**Crystals that contain tin, calculated mean nearest-neighbour distance, formation energy and density**

For 10 crystals that contain tin we calculated the mean nearest-neighbour distance, formation energy and density with SevenNet-0 in SevenNet 0.13.0. The values are set out in the following table. Mean atomic masses are taken from the formulae rather than from the calculations.

| crystal | structure | mean nearest-neighbour distance (Å) | formation energy (eV/atom) | mean atomic mass (u) | density (g/cm³) |
|---|---|---|---|---|---|
| IrSn | NiAs type | 2.73 | -0.238 | 155.47 | 12.863 |
| SnS2 | I4/m | 2.54 | -0.310 | 60.94 | 3.586 |
| Sr6GeSnO2 | P4/mmm | 2.78 | -1.492 | 74.91 | 4.587 |
| GeSn3O8 | P-4m2 | 2.01 | -1.593 | 46.40 | 5.742 |
| NiCu4AgSn2 | Pm | 2.64 | -0.007 | 82.27 | 9.152 |
| Sn6SeS5 | C2/m | 2.86 | -0.406 | 79.29 | 5.158 |
| Si3Ge5Sn2 | P3m1 | 2.49 | 0.049 | 68.48 | 4.594 |
| Ge3SnO8 | C2/m | 1.92 | -1.641 | 38.72 | 6.172 |
| Ge2SnO6 | C2/c | 1.79 | -1.635 | 40.00 | 4.814 |
| GeSnO4 | Cmmm | 1.95 | -1.637 | 42.56 | 6.340 |

The data suggest that the mean nearest-neighbour distance is generally larger for crystals with a higher mean atomic mass. IrSn and Sn6SeS5 are an exception: the mean atomic mass of IrSn is higher (155.47 u against 79.29 u), but its mean nearest-neighbour distance of 2.73 Å is smaller than that of Sn6SeS5 (2.86 Å). Of the crystals listed, Sn6SeS5 has the largest mean nearest-neighbour distance (2.86 Å) and Ge2SnO6 the smallest (1.79 Å).